This table holds calculated values for 13 crystals that contain barium. It gives their densities of states near the Fermi level. PBEsol in FLEUR was used. Note on the mean atomic mass: it is taken from the formula. It was not calculated.

| crystal | DOS within 0.2 eV of the Fermi level (states/eV per atom) | mean atomic mass (u) |
|---|---|---|
| BaAlCuH6 (F-43m) | 0.082 | 26 |
| BaCaIN (Pmm2) | 0.114 | 80 |
| BaGaCuH6 (F-43m) | 0.126 | 31 |
| BaInCuH6 (F-43m) | 0.131 | 36 |
| BaSrSi4 (P2/m) | 0.281 | 56 |
| BaGe4 (I4/mmm) | 0.406 | 86 |
| Ba2RuO4 (I4/mmm) | 0.558 | 63 |
| Ba2Sn3 (Immm) | 0.569 | 126 |
| BaRh2P2 (I4/mmm) | 0.619 | 81 |
| Ba2N (R-3m) | 0.662 | 96 |
| BaZrPb6 (P4/mmm) | 0.699 | 184 |
| BaNi2As2 (I4/mmm) | 0.754 | 81 |
| BaCo2As2 (I4/mmm) | 0.940 | 81 |

Crystals with a higher mean atomic mass mostly have a higher density of states near the Fermi level. One exception is Ba2Sn3. It has a higher mean atomic mass than BaNi2As2 (126 u against 81 u), but a lower density of states near the Fermi level (0.569 states/eV per atom against 0.754 states/eV per atom). The density of states near the Fermi level ranges from 0.082 states/eV per atom for BaAlCuH6 to 0.940 states/eV per atom for BaCo2As2.